# Table of single layers with mean nearest-neighbour distance and minimum direct gap

We calculate mean nearest-neighbour distance and minimum direct gap for 13 single layers with LDA, running VASP, and list the results below.

\begin{tabular}{lrr}
\hline
crystal & mean nearest-neighbour distance (Å) & minimum direct gap (eV) \\
\hline
MgGe2O3 & 1.960 & 2.5 \\
ZrPtSeS3 & 2.421 & 1.2 \\
BiSb3S6 & 2.652 & 1.0 \\
WMoTe3Se & 2.604 & 1.2 \\
Zr2PtSnS8 & 2.444 & 1.0 \\
MoS3 & 2.180 & 0.8 \\
PbBi2Te4 & 3.090 & 1.2 \\
PtTe2 & 2.662 & 1.1 \\
MoAsF & 2.279 & 1.5 \\
In4N3Cl3 & 2.205 & 1.0 \\
Ge2Bi2Se5 & 2.797 & 0.7 \\
InGeBiSe4 & 2.718 & 0.7 \\
MgI2 & 2.879 & 4.0 \\
\hline
\end{tabular}

The minimum direct gap does not follow the mean nearest-neighbour distance in any clear way here. The mean nearest-neighbour distance spans from 1.960 Å for MgGe2O3 to 3.090 Å for PbBi2Te4.